Below are gap between filled and empty levels, defect formation energy, outward shift of the neighbours and maximum shift of a host atom for 13 sulfur vacancies in crystals that contain sulfur. They come from calculations with PBEsol, carried out in the unnamed code.

```
crystal        crystal structure                                                                                              defect  gap between filled and empty levels (eV)  defect formation energy (eV)  mean outward shift of neighbours (Å)  max. shift of a host atom (Å)
Zn4SeS3                     P3m1                                                           S vacancy (site 1 of 3), cell of 31 atoms                                       1.3                           3.9                                 -0.23                          0.558
Zn3Hg2S5                     R3m                                                           S vacancy (site 2 of 5), cell of 29 atoms                                       0.6                           3.7                                 -0.20                          0.589
Zn5Se2S3                     R3m                                                           S vacancy (site 3 of 3), cell of 29 atoms                                       1.3                           3.7                                 -0.23                          0.666
Zn7Te4S3                    Imm2                                                           S vacancy (site 2 of 2), cell of 27 atoms                                       0.8                           3.4                                 -0.02                          0.560
MgZnCd2S4                     Pm  S vacancy (next to 1 Cd, 1 Mg and 2 Zn), −1.2% biaxial strain in the (001) plane, cell of 31 atoms                                       1.8                           3.3                                 -0.18                          0.944
W4SeS7                         –                                                    S vacancy (site 3 of 3), sheet, cell of 35 atoms                                       1.4                           3.2                                 -0.03                          0.097
AlGaS3                       R3c                                                                         S vacancy, cell of 39 atoms                                       1.5                           2.6                                 -0.12                          0.952
Pb3SeS2                     C2/m                                                           S vacancy (site 1 of 3), cell of 35 atoms                                       0.1                           2.3                                 -0.05                          0.110
Ga2SeS2                   I4_1md                                                                         S vacancy, cell of 39 atoms                                       1.9                           2.2                                  0.08                          1.096
KBiS2                       R-3m                                                                         S vacancy, cell of 27 atoms                                       1.0                           2.2                                 -0.03                          0.167
Zn2CdHg3Se3S3               P31m                                                 S vacancy (next to 1 Cd and 3 Hg), cell of 35 atoms                                       0.8                           1.7                                 -0.35                          0.695
Cs4Au6S5                    P31m                                                           S vacancy (3-fold site), cell of 29 atoms                                       2.0                           1.6                                 -0.28                          0.496
NbIr2BiS8                      –                                                    S vacancy (site 5 of 8), sheet, cell of 35 atoms                                       0.1                           0.9                                 -0.14                          0.385
```

The largest outward shift of the neighbours in the table belongs to the S vacancy in Ga2SeS2 (0.08 Å), the smallest to the S vacancy in Zn2CdHg3Se3S3 (-0.35 Å). In this table I see no clear relation between maximum shift of a host atom and outward shift of the neighbours. The maximum shift of a host atom hardly separates the S vacancy in Zn4SeS3 (0.558 Å) from the S vacancy in Zn7Te4S3 (0.560 Å), while the outward shift of the neighbours does: -0.23 Å compared with -0.02 Å.

The energies listed are for neutral defects, where atoms are exchanged with the pure elements.